### Volume per atom and effective hole mass for a set of crystals that contain cadmium

This table holds 11 crystals that contain cadmium. Each row gives the volume per atom and effective hole mass, calculated with PBEsol in GPAW 26.7.0.

```
crystal             volume per atom (Å³)  hole mass (mₑ)
Cd4Te3Se (I-42m)                   32.30             0.1
MgZnCd2Te4 (P-42m)                 32.12             0.2
MgCdSeS (Pmm2)                     25.23             0.4
Cd6SeS5 (P3m1)                     25.15             0.3
CdHgS2 (Pmc2_1)                    25.11             0.1
BeCd2Se3 (I-4m2)                   23.91             0.2
BeCd3SeS3 (P3m1)                   22.72             0.4
ScCd2CuS4 (I-42m)                  22.39             2.0
Rb2CdPbF6 (P4/mmm)                 19.54             0.4
ZrCdO3 (R3c)                       12.77             2.3
HfCd2GeO6 (R3)                     11.45             2.2
```

- Crystals with a larger volume per atom mostly have a smaller effective hole mass.
- An exception is MgCdSeS against BeCd2Se3: MgCdSeS has the larger volume per atom of the two (25.23 Å³ against 23.91 Å³), yet its effective hole mass of 0.4 mₑ is larger than that of BeCd2Se3 (0.2 mₑ).
- MgZnCd2Te4 and CdHgS2 give one more counterexample. Here MgZnCd2Te4 has the larger volume per atom: 32.12 Å³ versus 25.11 Å³. But the effective hole mass of MgZnCd2Te4 is 0.2 mₑ, and that value is larger than the 0.1 mₑ of CdHgS2.
- The mean effective hole mass is 0.3 mₑ for the 5 crystals that contain selenium and 1.2 mₑ for all others.
- BeCd3SeS3 and ScCd2CuS4 have nearly the same volume per atom, 22.72 Å³ and 22.39 Å³. Their effective hole mass differs clearly: 0.4 mₑ against 2.0 mₑ.